We calculate the bulk modulus and basal-plane thermal expansion coefficient at 300 K of 7 crystals that contain platinum with PET-OMAD-S, using UPET 0.3.1, and collect the results in the table below.

| crystal | structure | bulk modulus (GPa) | basal-plane thermal expansion coefficient at 300 K (×10⁻⁶/K) |
|---|---|---|---|
| K2PtBr4 | P4/mmm | 12 | 15 |
| CuPtSb2 | P-3m1 | 100 | 18 |
| Al3Pt | P-6m2 | 105 | 24 |
| PtSn | NiAs type | 134 | 13 |
| PtS | P4_2/mmc | 135 | 6 |
| AgPt | P-3m1 | 182 | 10 |
| PtRu2 | CdI2 type | 296 | 8 |

In most cases a larger basal-plane thermal expansion coefficient at 300 K comes with a lower bulk modulus. Al3Pt departs from this tendency. Its basal-plane thermal expansion coefficient at 300 K is larger than that of K2PtBr4 (24 ×10⁻⁶/K against 15 ×10⁻⁶/K), but its bulk modulus is higher (105 GPa against 12 GPa). Among the crystals, Al3Pt reaches the largest basal-plane thermal expansion coefficient at 300 K with 24 ×10⁻⁶/K, while PtS shows the smallest basal-plane thermal expansion coefficient at 300 K with 6 ×10⁻⁶/K.